**Computed surface energy and minimum direct gap for films with (11-20) faces that contain arsenic**

Using GPAW with r2SCAN, I obtained the surface energy and minimum direct gap of 8 films with (11-20) faces that contain arsenic, listed in the table below.

```
crystal            crystal structure    film  surface energy (J/m²)  minimum direct gap (eV)
CaAgAs(11-20)               P6_3/mmc  11.1 Å                    0.9                     0.25
Ga2InSbAs2(11-20)               P3m1   6.4 Å                    0.5                     0.69
Ga2SbAs(11-20)                  P3m1   6.3 Å                    0.5                     1.20
AlGaBAs3(11-20)                 P3m1   7.7 Å                    0.6                     1.26
InAs(11-20)                 wurtzite   8.6 Å                    0.5                     1.40
Tl3AsSe3(11-20)                  R3m   9.8 Å                    0.2                     1.55
PdAs2O6(11-20)                 P-31m   4.9 Å                    0.5                     2.01
KAsF6(11-20)                     R-3   7.4 Å                    0.1                     6.56
```

In general, the surface energy is lower where the minimum direct gap is larger, though not in every case. This does not hold for AlGaBAs3(11-20) and Ga2InSbAs2(11-20). Although the minimum direct gap of AlGaBAs3(11-20) is larger (1.26 eV compared with 0.69 eV), its surface energy of 0.6 J/m² is higher than the 0.5 J/m² of Ga2InSbAs2(11-20).